### Minimum direct gap and mean nearest-neighbour distance in a set of crystals that contain oxygen

To get a feel for how such data can be read, we start from a table of 9 crystals that contain oxygen. Their minimum direct gap and mean nearest-neighbour distance were calculated with PBE in the unnamed plane-wave code. The values of mean atomic mass are not outcomes of the calculations but follow from the formula of each crystal.

```
crystal	minimum direct gap (eV)	mean nearest-neighbour distance (Å)	mean atomic mass (u)
Si2N2O (Imm2)	4.70	1.68	20
CaBe3O4 (P-62c)	3.90	1.69	16
Ca2ZrTiO6 (I4/m)	2.89	2.08	32
NaSbO3 (R-3)	2.81	2.08	39
ScNbO4 (Cmmm)	2.22	2.01	34
W2TeO9 (Cmmm)	1.42	1.91	53
NaBiO2 (C2/c)	1.22	2.21	66
GeSnO4 (I4_1/a)	0.97	1.85	43
Ta2NbAsO10 (Pm)	0.67	1.85	49
```

If we sort the table by minimum direct gap, Si2N2O comes out on top with 4.70 eV, and Ta2NbAsO10 sits at the bottom with 0.67 eV. In most cases, the crystal with the larger minimum direct gap of a pair is also the one whose mean atomic mass is lower, so one property tends to fall as the other rises. The comparison of W2TeO9 with GeSnO4 goes against the trend. Although W2TeO9 has the larger minimum direct gap of the two, 1.42 eV rather than 0.97 eV, its mean atomic mass is higher: 53 u against 43 u.